# The ionisation energy, minimum direct gap and electron affinity of films with (110) faces from calculation

Every value in the table below is a calculated one: SIESTA was used with vdW-DF to obtain the ionisation energy, minimum direct gap and electron affinity of 7 films with (110) faces. Keep in mind that a different method, PBE, was used to relax the crystal structures before these calculations were done.

| crystal | crystal structure | film | ionisation energy (eV) | minimum direct gap (eV) | electron affinity (eV) |
|---|---|---|---|---|---|
| SiC(110) | zinc blende | 9.3 Å, H-capped | 5.4 | 2.3 | 3.1 |
| AgGaS2(110) | I-42d | 8.2 Å | 6.0 | 1.8 | 4.2 |
| Li3As(110) | Fm-3m | 10.8 Å | 3.9 | 1.1 | 2.8 |
| BiVO4(110) | I4_1/amd | 5.2 Å | 7.6 | 3.2 | 4.5 |
| V2Cd2O7(110) | C2/m | 5.5 Å | 7.2 | 2.6 | 4.7 |
| GaN(110) | zinc blende | 6.4 Å | 5.8 | 1.8 | 4.3 |
| Ba2CaMoO6(110) | Fm-3m | 12.0 Å | 4.8 | 2.1 | 2.8 |

The ionisation energy is highest for BiVO4(110) (7.6 eV) and lowest for Li3As(110) (3.9 eV). If you sort the table by electron affinity, you will find that a larger electron affinity generally means a higher ionisation energy. Look at V2Cd2O7(110) and BiVO4(110) to see that the rule is not strict: V2Cd2O7(110) has a larger electron affinity (4.7 eV against 4.5 eV), but a lower ionisation energy (7.2 eV against 7.6 eV).